We calculate the mean nearest-neighbour distance, formation energy and density of 11 crystals of three elements with MACE-MPA-0 in MACE, and the table below gives the results.

| crystal | structure | mean nearest-neighbour distance (Å) | formation energy (eV/atom) | density (g/cm³) |
|---|---|---|---|---|
| Ta12Ga3Ge | Fm-3 | 2.5989 | -0.1586 | 15.3 |
| Cu3Au3Sn2 | P-6m2 | 2.7781 | 0.0045 | 12.1 |
| ZrHf3O8 | P-42m | 2.0601 | -3.6367 | 9.2 |
| TiTaSi2 | P-6m2 | 2.6351 | -0.3407 | 7.7 |
| Hf3TiO8 | C222 | 2.0214 | -3.5903 | 7.2 |
| ZrTi3N4 | P4/mmm | 2.0991 | -1.7178 | 5.8 |
| La2CeH9 | P-3m1 | 2.3517 | -0.6315 | 5.6 |
| YAgO2 | P6_3/mmc | 2.1419 | -2.4019 | 5.5 |
| Si2SnN4 | P2_1/m | 1.7766 | -0.6483 | 4.3 |
| AlGaO3 | Pmn2_1 | 1.7559 | -2.5160 | 3.2 |
| MgSiP2 | I-42d | 2.3364 | -0.4417 | 2.2 |

As a tendency, the table pairs a higher formation energy with a larger mean nearest-neighbour distance. The tendency does not hold for Si2SnN4 and ZrHf3O8. Although Si2SnN4 has the higher formation energy of the two, -0.6483 eV/atom against -3.6367 eV/atom, its mean nearest-neighbour distance of 1.7766 Å is smaller than the 2.0601 Å of ZrHf3O8. Cu3Au3Sn2 has the highest formation energy in the table, 0.0045 eV/atom, and ZrHf3O8 has the lowest formation energy, -3.6367 eV/atom.